Computed ionisation energy and electron affinity for a set of films that contain sodium

The table below collects the ionisation energy and electron affinity for 10 films that contain sodium. Every value comes from an HSE06 calculation carried out in VASP 6.6.1. The crystal structures used here had already been relaxed with PBE before these calculations were run.

```
crystal          crystal structure                    film  ionisation energy (eV)  electron affinity (eV)
Na3BrCl2(11-20)              P-6m2                   4.0 Å                   7.878                   1.922
NaAgBrCl(11-20)                R3m                   8.3 Å                   6.671                   2.901
NaBr(110)                rock salt                   6.4 Å                   6.655                   2.134
Na3I2Cl(11-20)               P-3m1                   8.8 Å                   6.531                   2.135
K4NaCl5(100)                  C2/m                   6.4 Å                   5.920                   1.778
Na2HgO2(110)                     –  7 Å, Hg at the surface                   5.840                   2.446
NaBiS2(11-20)                 R-3m                   4.1 Å                   5.491                   2.434
NaLuO2(001)               I4_1/amd                   7.5 Å                   5.401                   1.349
NaS(10-10)                   P-62m                  11.1 Å                   4.431                   2.979
Na2S(010)                     Pnma                   4.3 Å                   3.813                   1.424
```

No clear trend connects the electron affinity with the ionisation energy here. The ionisation energy ranges from 3.813 eV for Na2S(010) up to 7.878 eV for Na3BrCl2(11-20).